### Density and volume per atom of crystals that contain indium

Calculated density and volume per atom for 9 crystals that contain indium follow. Method: PBEsol, program: VASP. Atomic masses were taken from the formulas. They are not calculation output.

| crystal | structure | density (g/cm³) | mean atomic mass (u) | volume per atom (Å³) |
|---|---|---|---|---|
| Al2In4SbN5 | Cm | 5.851 | 58.75 | 16.7 |
| GaIn2SbAs2 | Cm | 5.593 | 95.16 | 28.3 |
| InSbO4 | P-4m2 | 7.299 | 50.10 | 11.4 |
| In6Sb2As3P | P31m | 5.532 | 99.02 | 29.7 |
| SrAl2InSb | P3m1 | 4.542 | 75.63 | 27.7 |
| Ga2In2SbN3 | Pm | 6.736 | 66.61 | 16.4 |
| In4AuPt | R-3m | 10.550 | 141.89 | 22.3 |
| InCdAgSiSe4 | I-4 | 5.030 | 84.88 | 28.0 |
| In2Te | CdI2 type | 6.658 | 119.08 | 29.7 |

Crystals with a higher mean atomic mass mostly have a larger volume per atom as well. In4AuPt and GaIn2SbAs2 break the pattern. Mean atomic mass: 141.89 u for In4AuPt, 95.16 u for GaIn2SbAs2. Volume per atom: 22.3 Å³ for In4AuPt, 28.3 Å³ for GaIn2SbAs2, so the volume per atom of In4AuPt is smaller.